The table below lists the density of states near the Fermi level, surface energy and work function of 11 films that contain gallium, all calculated with PBEsol in Quantum ESPRESSO.

```
crystal            crystal structure    film  DOS within 0.2 eV of the Fermi level (states/eV per atom)  surface energy (J/m²)  work function (eV)
GaInBiSb(11-20)                  R3m   6.8 Å                                                       0.12                    0.4                4.43
GaIn4Te5(100)                   C2/m  18.6 Å                                                       0.42                    0.4                4.35
GaIn(110)                  CsCl type  10.0 Å                                                       0.46                    0.4                3.91
Ga2Cu(001)                    P4/mmm   5.8 Å                                                       0.49                    1.0                4.47
MnGa(001)                      P2_13   7.1 Å                                                       0.74                    1.5                4.37
Ga2CuSiN4(11-20)               P-6m2   8.0 Å                                                       0.22                    1.7                5.06
Ta2AlGa(110)                    Pmmm   7.0 Å                                                       0.57                    1.9                4.67
MnGaNi2(100)                  I4/mmm   5.6 Å                                                       0.67                    2.1                4.53
Zr3Ga2(100)                   P4/mbm   7.3 Å                                                       1.42                    2.2                3.79
Be2GaCo4Ge(11-20)               R-3m   9.6 Å                                                       0.64                    2.4                5.00
MnGaCo2(110)                 Heusler   8.0 Å                                                       1.00                    2.5                4.79
```

On the whole, the density of states near the Fermi level goes up with the surface energy: where the surface energy is higher, the density of states near the Fermi level is mostly higher too. An example that does not fit is Ga2CuSiN4(11-20), whose surface energy of 1.7 J/m² is higher than the 0.4 J/m² of GaIn(110), while its density of states near the Fermi level, at 0.22 states/eV per atom, is lower than the 0.46 states/eV per atom of GaIn(110).

The same kind of exception shows up for Ta2AlGa(110) and MnGa(001). Going by surface energy, Ta2AlGa(110) is ahead with 1.9 J/m² to 1.5 J/m², and still its density of states near the Fermi level of 0.57 states/eV per atom is lower than the 0.74 states/eV per atom we get for MnGa(001). The 3 crystals that contain indium have a mean density of states near the Fermi level of 0.33 states/eV per atom, the others one of 0.72 states/eV per atom.